Below are 8 manganese-doped crystals that contain silicon, each with its substitution energy and distance to the site's neighbours as calculated with SevenNet-l3i5 in SevenNet.

\begin{tabular}{lrrrr}
\hline
crystal & crystal structure & defect & substitution energy (eV) & mean distance to neighbours (Å) \\
\hline
TiNbSi4 & F222 & Mn-doped, cell of 36 atoms & 1.5 & 2.8296 \\
Ti3NbSi8 & Cm & Mn-doped, cell of 24 atoms & 1.3 & 2.5687 \\
W3MoSi8 & P2/m & Mn-doped, cell of 24 atoms & 0.1 & 2.5901 \\
Si & I4\_1/amd & Mn-doped, cell of 32 atoms & -0.1 & 2.4588 \\
CoNi3Si8 & P4/mmm & Mn-doped, cell of 48 atoms & -0.7 & 2.3554 \\
CoNiSi4 & R-3m & Mn-doped, cell of 24 atoms & -0.2 & 2.3464 \\
TiSi2 & Fddd & Mn-doped, cell of 36 atoms & 1.0 & 2.6108 \\
NiRuSi & Pm & Mn-doped, cell of 24 atoms & 0.2 & 2.6374 \\
\hline
\end{tabular}

Crystals with a higher substitution energy mostly have a larger distance to the site's neighbours as well. The tendency does not hold between Mn-doped Ti3NbSi8 and Mn-doped NiRuSi: the substitution energy is 1.3 eV for Mn-doped Ti3NbSi8 and 0.2 eV for Mn-doped NiRuSi, but the distance to the site's neighbours is 2.5687 Å for Mn-doped Ti3NbSi8 and 2.6374 Å for Mn-doped NiRuSi, so Mn-doped Ti3NbSi8 has the smaller distance to the site's neighbours.

The substitution energy ranges from -0.7 eV for Mn-doped CoNi3Si8 to 1.5 eV for Mn-doped TiNbSi4. For the 3 crystals that contain titanium, the mean substitution energy comes to 1.3 eV. The remaining crystals average -0.1 eV.

The defects are neutral, and their energies refer to atoms exchanged with the pure elements.